A table of formation energy, mean nearest-neighbour distance, density and net spin moment per atom for crystals that contain oxygen

The table lists the calculated formation energy, mean nearest-neighbour distance, density and net spin moment per atom of 14 crystals that contain oxygen, obtained at the r2SCAN level with VASP 6.6.1.

| crystal | formation energy (eV/atom) | mean nearest-neighbour distance (Å) | density (g/cm³) | net moment per atom (μB) |
|---|---|---|---|---|
| NaFeO2 (R-3m) | −1.773 | 2.129 | 4.38 | 1.2 |
| TiFe2O4 (spinel) | −2.194 | 1.918 | 4.92 | 1.1 |
| VCrO3 (R3c) | −2.527 | 1.971 | 5.03 | 1.0 |
| TaFeO4 (C2/m) | −2.501 | 1.908 | 6.49 | 0.8 |
| TiFeO3 (R3c) | −2.559 | 1.928 | 4.89 | 0.8 |
| Pr2SO2 (P-3m1) | −3.503 | 2.489 | 6.19 | 0.8 |
| Ca2Mn3O8 (C2/m) | −2.545 | 1.942 | 4.13 | 0.7 |
| TaCrO4 (I4_1md) | −2.844 | 1.955 | 7.53 | 0.5 |
| La2AlFeO6 (P4/mmm) | −3.196 | 2.057 | 6.63 | 0.5 |
| TaVO4 (P-4m2) | −2.831 | 1.989 | 8.20 | 0.3 |
| Ca3HfCrO7 (I4mm) | −3.094 | 2.047 | 5.05 | 0.2 |
| Hf3VO8 (P-4m2) | −3.476 | 2.013 | 9.38 | 0.1 |
| ScFeAu2O4 (C2/m) | −1.746 | 2.055 | 8.82 | 0.0 |
| LaCrO3 (R-3c) | −3.218 | 2.063 | 6.76 | 0.0 |

Broadly, the crystals with the higher densities were those with the smaller net spin moments per atom. Not every pair followed this tendency. VCrO3 had the higher density (5.03 g/cm³ against 4.13 g/cm³ for Ca2Mn3O8), yet its net spin moment per atom was larger: 1.0 μB against 0.7 μB. A similar departure appeared when TaCrO4 was set beside Ca3HfCrO7. Although the density of TaCrO4 was higher, at 7.53 g/cm³ to 5.05 g/cm³, its net spin moment per atom was larger, at 0.5 μB against 0.2 μB. The calculations left open whether all of these crystals could be made. A few existed only as predictions on paper.